### Computed volume per atom, effective electron mass and formation energy for crystals that contain ruthenium

We calculated the volume per atom, effective electron mass and formation energy of 8 crystals that contain ruthenium with r2SCAN in the unnamed code. The results are collected in the table. Only the chemical formula is needed for the mean atomic mass, so it is not a result of the calculations.

```
crystal,volume per atom (Å³),electron mass (mₑ),formation energy (eV/atom),mean atomic mass (u)
RuAs2 (Pnnm),16.86,0.756,-0.4595,83.6
Sr2LaRuO6 (R-3),14.78,0.888,-2.6253,51.1
Ba2Sr2RuMoO8 (Amm2),14.62,0.693,-2.5698,55.4
TiAl2Ru (F-43m),14.30,0.438,-0.6366,50.7
Ca2LaRuO6 (R-3),14.03,1.004,-2.6189,41.6
BaCaInRuO6 (F-43m),13.32,1.668,-2.1246,48.9
BaCaGaRuO6 (F-43m),12.08,1.162,-2.2054,44.4
LaAl2RuO6 (R32),10.47,1.576,-2.6173,39.0
```

The largest effective electron mass belongs to BaCaInRuO6 (1.668 mₑ). The smallest belongs to TiAl2Ru (0.438 mₑ). The volume per atom and the effective electron mass tend to run in opposite directions: a larger volume per atom usually comes with a smaller effective electron mass. RuAs2 does not follow this tendency: its volume per atom is larger than that of TiAl2Ru (16.86 Å³ compared with 14.30 Å³), yet its effective electron mass is larger (0.756 mₑ compared with 0.438 mₑ). Averaged over the 3 crystals that contain calcium, the effective electron mass is 1.278 mₑ, compared with 0.870 mₑ for the rest.